# Crystals that contain lithium: volume per atom, maximum zone-centre phonon frequency without LO shift and formation energy

This entry gives volume per atom, maximum zone-centre phonon frequency without LO shift and formation energy for 14 crystals that contain lithium. The values come from MACE-MPA-0 calculations in MACE 0.3.16.

```json
[
  {"crystal": "KLiTe2", "structure": "P6_3/mmc", "volume per atom (Å³)": 36.3, "max. phonon at Γ, no LO shift (cm⁻¹)": 206, "formation energy (eV/atom)": -0.736},
  {"crystal": "LiGa2Au", "structure": "Heusler", "volume per atom (Å³)": 16.5, "max. phonon at Γ, no LO shift (cm⁻¹)": 276, "formation energy (eV/atom)": -0.324},
  {"crystal": "SrLi2Ta2Se7", "structure": "I4/mmm", "volume per atom (Å³)": 23.4, "max. phonon at Γ, no LO shift (cm⁻¹)": 319, "formation energy (eV/atom)": -0.921},
  {"crystal": "LiMg2P2", "structure": "I4/mmm", "volume per atom (Å³)": 19.0, "max. phonon at Γ, no LO shift (cm⁻¹)": 320, "formation energy (eV/atom)": -0.425},
  {"crystal": "Li2Ag", "structure": "R3m", "volume per atom (Å³)": 17.8, "max. phonon at Γ, no LO shift (cm⁻¹)": 323, "formation energy (eV/atom)": -0.115},
  {"crystal": "Li2InPd", "structure": "F-43m", "volume per atom (Å³)": 16.6, "max. phonon at Γ, no LO shift (cm⁻¹)": 344, "formation energy (eV/atom)": -0.493},
  {"crystal": "LiTbBi", "structure": "half-Heusler", "volume per atom (Å³)": 24.5, "max. phonon at Γ, no LO shift (cm⁻¹)": 365, "formation energy (eV/atom)": -0.405},
  {"crystal": "Li4AlAgPt2", "structure": "R-3m", "volume per atom (Å³)": 13.8, "max. phonon at Γ, no LO shift (cm⁻¹)": 458, "formation energy (eV/atom)": -0.465},
  {"crystal": "LiAuO", "structure": "Fddd", "volume per atom (Å³)": 13.2, "max. phonon at Γ, no LO shift (cm⁻¹)": 480, "formation energy (eV/atom)": -1.004},
  {"crystal": "LiAu7O4", "structure": "C2/m", "volume per atom (Å³)": 17.3, "max. phonon at Γ, no LO shift (cm⁻¹)": 675, "formation energy (eV/atom)": -0.275},
  {"crystal": "Li2InRhO4", "structure": "P-3m1", "volume per atom (Å³)": 13.2, "max. phonon at Γ, no LO shift (cm⁻¹)": 788, "formation energy (eV/atom)": -1.475},
  {"crystal": "Li4Hg2SiGeO8", "structure": "Pm", "volume per atom (Å³)": 12.2, "max. phonon at Γ, no LO shift (cm⁻¹)": 804, "formation energy (eV/atom)": -1.901},
  {"crystal": "Li2ScInO4", "structure": "P-3m1", "volume per atom (Å³)": 13.4, "max. phonon at Γ, no LO shift (cm⁻¹)": 856, "formation energy (eV/atom)": -2.354},
  {"crystal": "Li2CO3", "structure": "P6_3/mcm", "volume per atom (Å³)": 8.5, "max. phonon at Γ, no LO shift (cm⁻¹)": 1370, "formation energy (eV/atom)": -1.993}
]
```

A higher maximum zone-centre phonon frequency without LO shift mostly goes with a smaller volume per atom in this table. An example that breaks the trend is LiTbBi, whose maximum zone-centre phonon frequency without LO shift of 365 cm⁻¹ is higher than the 276 cm⁻¹ of LiGa2Au, but whose volume per atom of 24.5 Å³ is larger than the 16.5 Å³ of LiGa2Au. KLiTe2 has the largest volume per atom in the table, 36.3 Å³. Li2CO3 has the smallest volume per atom, 8.5 Å³.